The distance to the site's neighbours, change in volume per atom and maximum atomic spin moment of 14 point defects in crystals that contain molybdenum were calculated with VASP at the PBE level and are collected in the table.

| crystal | crystal structure | defect | mean distance to neighbours (Å) | change in volume (%) | max. spin moment of an atom (μB) |
|---|---|---|---|---|---|
| Ba2FeMoO6 | Fm-3m | W-doped, cell of 40 atoms | 1.951 | 0.293 | 3.7 |
| Mo | bcc | 3.12% Fe | 2.730 | −0.719 | 2.5 |
| Cr3MoO8 | Pm | 12.5% N | 1.892 | 0.683 | 2.5 |
| Al5CuWMo | P4/mmm | Co-doped, cell of 32 atoms | 2.702 | −0.186 | 1.7 |
| HfV2MoO8 | Cmmm | Nb-doped, cell of 24 atoms | 2.001 | 2.682 | 1.6 |
| TiV2MoO10 | P4mm | N-doped, cell of 28 atoms | 1.811 | −1.287 | 0.6 |
| Co3Mo | P6_3/mmc | Ru-doped, cell of 24 atoms | 2.572 | 1.577 | 0.5 |
| WMoO6 | P4mm | 8.33% N | 1.810 | 0.404 | 0.4 |
| WMoPb2O8 | I-4 | Ga-doped, cell of 24 atoms | 2.714 | −0.800 | 0.4 |
| WMoN2 | P3m1 | 16.7% V | 1.887 | −0.662 | 0.4 |
| TiMoN2 | P3m1 | 6.25% P | 2.331 | 3.266 | 0.2 |
| CoMoSi | half-Heusler | 25% Al | 2.469 | 1.041 | 0.2 |
| SrMoO4 | I4_1/a | V-doped, cell of 24 atoms | 1.733 | −0.642 | 0.2 |
| TaCo6Mo | P4/mmm | Nb-doped, cell of 32 atoms | 2.562 | 0.334 | 0.1 |

The change in volume per atom and the maximum atomic spin moment do not appear to be related here in any clear way. Splitting the table, the 3 crystals that contain cobalt give a mean maximum atomic spin moment of 0.3 μB, the remainder 1.3 μB. At the top end, W-doped Ba2FeMoO6 reaches a maximum atomic spin moment of 3.7 μB, and at the bottom end Nb-doped TaCo6Mo has 0.1 μB.